Listed are 17 point defects in crystals that contain yttrium with their maximum shift of a host atom, defect formation energy, density of states near the Fermi level and outward shift of the neighbours, as calculated by PBEsol in VASP 6.6.1.

```
crystal  crystal structure                                               defect  max. shift of a host atom (Å)  defect formation energy (eV)  DOS within 0.4 eV of the Fermi level (states/eV per atom)  mean outward shift of neighbours (Å)
YSc5N6               P-3m1            N vacancy (site 2 of 3), cell of 35 atoms                            0.1                         3.236                                                       0.14                                 0.113
YNbB4                 Pmmm                   Y-on-Nb antisite, cell of 24 atoms                            0.0                         0.887                                                       0.16                                 0.042
YAl8Cu4             I4/mmm    Y-on-Al antisite (14-fold site), cell of 26 atoms                            0.2                         0.846                                                       0.32                                 0.058
YCuAs2              P4/nmm                          Y vacancy, cell of 31 atoms                            0.1                         4.965                                                       0.35                                -0.032
YIr2Si2             P4/nmm                   Ir-on-Y antisite, cell of 30 atoms                            0.1                         4.729                                                       0.46                                -0.036
YSi2                P6/mmm                         Si vacancy, cell of 23 atoms                            0.2                        -1.330                                                       0.46                                -0.172
YTaW4                F-43m                   Ta-on-W antisite, cell of 24 atoms                            0.0                         0.093                                                       0.51                                 0.020
YRu2Si2             I4/mmm                   Ru-on-Y antisite, cell of 25 atoms                            0.1                         4.625                                                       0.55                                -0.010
YIn3N4               Pm-3m                          Y vacancy, cell of 31 atoms                            0.1                         9.605                                                       0.57                                 0.065
YInPt                P-62m  Pt vacancy (next to 3 In and 6 Y), cell of 26 atoms                            0.1                         2.689                                                       0.63                                 0.017
YAlNi                P-62m    Al-on-Ni antisite (9-fold site), cell of 27 atoms                            0.1                         0.442                                                       0.68                                 0.073
YAlPd                P-62m  Pd vacancy (next to 3 Al and 6 Y), cell of 26 atoms                            0.1                         2.306                                                       0.69                                 0.022
NaYPd10             P6/mmm          Pd vacancy (12-fold site), cell of 35 atoms                            0.2                         1.083                                                       0.83                                -0.042
YAg              CsCl type                   Y-on-Ag antisite, cell of 32 atoms                            0.1                         2.543                                                       0.98                                 0.122
YMg                  P-6m2   Y vacancy (next to 3 Mg and 9 Y), cell of 23 atoms                            1.0                         1.049                                                       0.99                                -0.013
YMg2              P6_3/mmc                   Mg-on-Y antisite, cell of 36 atoms                            0.0                         0.258                                                       1.01                                -0.004
Y2Mg                   R32                         Mg vacancy, cell of 23 atoms                            0.1                         1.628                                                       1.33                                 0.010
```

No clear relation between the defect formation energy and the density of states near the Fermi level is found in this table. Defect energies are given for neutral defects, with atoms exchanged with the pure elements.